We compute the degree of spin polarisation near the Fermi level, density and mean nearest-neighbour distance of 14 crystals of two elements with RPBE, using GPAW, and collect the results in the table.

```json
[
  {"crystal": "CuIr", "structure": "CsCl type", "degree of spin polarisation (%)": 6.48, "density (g/cm³)": 15.700, "mean nearest-neighbour distance (Å)": 2.5997},
  {"crystal": "Fe3Si", "structure": "Fm-3m", "degree of spin polarisation (%)": 17.15, "density (g/cm³)": 7.149, "mean nearest-neighbour distance (Å)": 2.4527},
  {"crystal": "Ga2Fe", "structure": "P4/mmm", "degree of spin polarisation (%)": 17.15, "density (g/cm³)": 6.940, "mean nearest-neighbour distance (Å)": 2.5833},
  {"crystal": "Fe3Ge", "structure": "Fm-3m", "degree of spin polarisation (%)": 28.94, "density (g/cm³)": 8.161, "mean nearest-neighbour distance (Å)": 2.5130},
  {"crystal": "FeSn2", "structure": "P4/mmm", "degree of spin polarisation (%)": 37.93, "density (g/cm³)": 7.605, "mean nearest-neighbour distance (Å)": 2.7834},
  {"crystal": "AlFe3", "structure": "Fm-3m", "degree of spin polarisation (%)": 49.22, "density (g/cm³)": 6.576, "mean nearest-neighbour distance (Å)": 2.5173},
  {"crystal": "FeCo", "structure": "CsCl type", "degree of spin polarisation (%)": 53.32, "density (g/cm³)": 8.000, "mean nearest-neighbour distance (Å)": 2.4919},
  {"crystal": "GaFe3", "structure": "Fm-3m", "degree of spin polarisation (%)": 54.13, "density (g/cm³)": 7.864, "mean nearest-neighbour distance (Å)": 2.5339},
  {"crystal": "Fe3Pt", "structure": "Cu3Au type", "degree of spin polarisation (%)": 73.87, "density (g/cm³)": 11.133, "mean nearest-neighbour distance (Å)": 2.6741},
  {"crystal": "AlFe", "structure": "CsCl type", "degree of spin polarisation (%)": 78.16, "density (g/cm³)": 5.613, "mean nearest-neighbour distance (Å)": 2.5153},
  {"crystal": "Co2Cu", "structure": "P4/mmm", "degree of spin polarisation (%)": 79.09, "density (g/cm³)": 7.037, "mean nearest-neighbour distance (Å)": 2.4122},
  {"crystal": "FePt", "structure": "CsCl type", "degree of spin polarisation (%)": 79.69, "density (g/cm³)": 14.163, "mean nearest-neighbour distance (Å)": 2.6735},
  {"crystal": "FeNi", "structure": "CsCl type", "degree of spin polarisation (%)": 80.31, "density (g/cm³)": 7.918, "mean nearest-neighbour distance (Å)": 2.4988},
  {"crystal": "VPd3", "structure": "Cu3Au type", "degree of spin polarisation (%)": 84.76, "density (g/cm³)": 10.120, "mean nearest-neighbour distance (Å)": 2.7796}
]
```

At 84.76 %, the degree of spin polarisation near the Fermi level of VPd3 exceeds that of every other crystal here, and at 6.48 %, the degree of spin polarisation near the Fermi level of CuIr falls below all the rest. Sorting by the density leaves the degree of spin polarisation near the Fermi level without any clear pattern. Compare Fe3Si and Co2Cu: the density is almost equal (7.149 g/cm³, 7.037 g/cm³), whereas the degree of spin polarisation near the Fermi level differs clearly (17.15 %, 79.09 %).